Calculated ionisation energy and minimum direct gap for single layers

The values in the table were obtained from SCAN calculations in VASP and cover the ionisation energy and minimum direct gap of 10 single layers. The crystal structures had been relaxed beforehand with r2SCAN+D3(BJ).

```
crystal      ionisation energy (eV)  minimum direct gap (eV)
HgPbTe2                        5.29                     0.44
BiSb3Te3Se3                    5.29                     0.98
BiSb3Te2Se4                    5.76                     1.14
Bi2S3                          6.62                     1.70
InSe                           6.20                     1.98
PbI2                           6.65                     3.18
ZnI2                           6.30                     3.36
CdMoTeO6                       8.33                     3.62
ZnCdBr2Cl2                     7.57                     4.24
MgAl2H8                        8.19                     5.46
```

On the whole, the minimum direct gap was larger where the ionisation energy was higher, although the tendency was not strict. Bi2S3 did not follow this tendency. Its ionisation energy was higher than that of InSe (6.62 eV against 6.20 eV), yet its minimum direct gap was smaller, at 1.70 eV against 1.98 eV. Among the crystals in the table, 3 contain selenium. Their mean ionisation energy came to 5.75 eV, while the remaining crystals averaged 6.99 eV.